Computed longitudinal speed of sound and elastic constant C44 of crystals of space group I-4

The values of longitudinal speed of sound and elastic constant C44 shown here for 7 crystals of space group I-4 come from PET-OMat-S+D3(BJ) calculations carried out in UPET.

| crystal | longitudinal speed of sound (km/s) | C44 (GPa) |
|---|---|---|
| Al4SeC2S | 7.9 | 96 |
| Al5AsP4 | 7.4 | 59 |
| LiGeBS4 | 5.2 | 34 |
| Ga4InAs4P | 4.7 | 49 |
| MgCdPb2P4 | 3.9 | 30 |
| LiGeBSe4 | 3.6 | 26 |
| InPS4 | 3.5 | 22 |

The elastic constant C44 ranges from 22 GPa for InPS4 up to 96 GPa for Al4SeC2S. Broadly speaking, crystals whose longitudinal speed of sound is higher mostly have a higher elastic constant C44 too. One exception is LiGeBS4 against Ga4InAs4P: LiGeBS4 has the higher longitudinal speed of sound (5.2 km/s against 4.7 km/s), yet its elastic constant C44 is lower, at 34 GPa compared with 49 GPa.

Some of these crystals exist only on paper, and calculations like these do not show which of them can be made.